Below are the outward shift of the neighbours, density of states near the Fermi level, maximum shift of a host atom and defect formation energy of 7 point defects in crystals that contain zirconium, all calculated with r2SCAN in VASP.

```
crystal    crystal structure                                      defect  mean outward shift of neighbours (Å)  DOS within 0.4 eV of the Fermi level (states/eV per atom)  max. shift of a host atom (Å)  defect formation energy (eV)
ZrC                rock salt                Zr vacancy, cell of 53 atoms                                   0.1                                                       0.22                          0.117                         9.749
ZrW2             cubic Laves                Zr vacancy, cell of 23 atoms                                   0.0                                                       0.72                          0.014                         6.269
Zr2Ti2CN3                R3m  N vacancy (next to 6 Ti), cell of 31 atoms                                   0.1                                                       0.33                          0.098                         2.873
Zr3TaC4                 R-3m  Zr vacancy (site 2 of 2), cell of 31 atoms                                   0.1                                                       0.25                          0.100                         9.105
Zr6AlSn                 Pm-3                Sn vacancy, cell of 31 atoms                                   0.0                                                       1.15                          0.019                         4.197
ZrAl3                 I4/mmm  Al vacancy (site 1 of 3), cell of 31 atoms                                   0.0                                                       0.30                          0.048                         2.047
ZrHfTiN3                P3m1         Zr-on-Ti antisite, cell of 24 atoms                                   0.1                                                       0.33                          0.058                         0.063
```

The highest density of states near the Fermi level belongs to the Sn vacancy in Zr6AlSn (1.15 states/eV per atom), while the Zr vacancy in ZrC has the lowest (0.22 states/eV per atom). There is a tendency for a higher density of states near the Fermi level to come with a smaller maximum shift of a host atom. The N vacancy in Zr2Ti2CN3 doesn't follow this. Its density of states near the Fermi level is higher than that of the Al vacancy in ZrAl3 (0.33 states/eV per atom against 0.30 states/eV per atom), yet its maximum shift of a host atom, 0.098 Å, is larger than the 0.048 Å of the Al vacancy in ZrAl3. The 3 crystals that contain carbon have a mean density of states near the Fermi level of 0.27 states/eV per atom, and the others one of 0.62 states/eV per atom. For the defects, I assumed neutral charge, with energies given for exchange of atoms with the pure elements.